### Values of minimum direct gap, effective electron mass and effective hole mass for crystals of space group P-6m2

This table lists the minimum direct gap, effective electron mass and effective hole mass of 6 crystals of space group P-6m2, calculated with PBE in GPAW. All geometries were relaxed with rev-vdW-DF2 first, and the values here were calculated on those. Unlike the other columns, the mean atomic mass is simply worked out from each formula.

\begin{tabular}{lrrrr}
\hline
crystal & minimum direct gap (eV) & electron mass (mₑ) & mean atomic mass (u) & hole mass (mₑ) \\
\hline
Ge3SnI8 & 2.027 & 0.9 & 113 & 1.244 \\
Ge3SnBr8 & 2.227 & 1.3 & 81 & 1.813 \\
Ge3SnCl8 & 2.279 & 1.8 & 52 & 2.514 \\
Ga2PCl & 0.936 & 0.8 & 51 & 1.030 \\
Al2PN & 0.871 & 0.2 & 25 & 1.333 \\
B2PN & 0.526 & 0.3 & 17 & 0.116 \\
\hline
\end{tabular}

Crystals with a larger effective hole mass tend to have a larger minimum direct gap as well. Compare Al2PN with Ge3SnI8. Although the effective hole mass of Al2PN is larger (1.333 mₑ against 1.244 mₑ), its minimum direct gap is smaller, at 0.871 eV against 2.027 eV. The series Ge3SnCl8 2.514 mₑ, Ge3SnBr8 1.813 mₑ, Ge3SnI8 1.244 mₑ swaps one element for the next one down its group, and each time the effective hole mass goes down. The largest effective hole mass in the table belongs to Ge3SnCl8, at 2.514 mₑ, and the smallest effective hole mass belongs to B2PN, at 0.116 mₑ.